Volume per atom and formation energy of crystals of space group P4/mmm, calculated values

The table lists the volume per atom and formation energy of 10 crystals of space group P4/mmm, calculated with RPBE in Quantum ESPRESSO.

| crystal | volume per atom (Å³) | formation energy (eV/atom) |
|---|---|---|
| YScN2 | 13.47 | -1.57 |
| ZrHfN2 | 12.08 | -1.55 |
| HfTiN2 | 10.97 | -1.52 |
| Li2IBr | 25.83 | -1.34 |
| Al2RhIr | 13.83 | -0.99 |
| Al2RhRu | 13.71 | -0.89 |
| ZrMoN2 | 11.26 | -0.73 |
| Al2CuRh | 13.74 | -0.63 |
| ScInN2 | 12.52 | -0.57 |
| HfGeN2 | 12.19 | -0.33 |

Values of the formation energy lie between -1.57 eV/atom, for YScN2, and -0.33 eV/atom, for HfGeN2. In this table, the formation energy and the volume per atom vary largely independently of each other.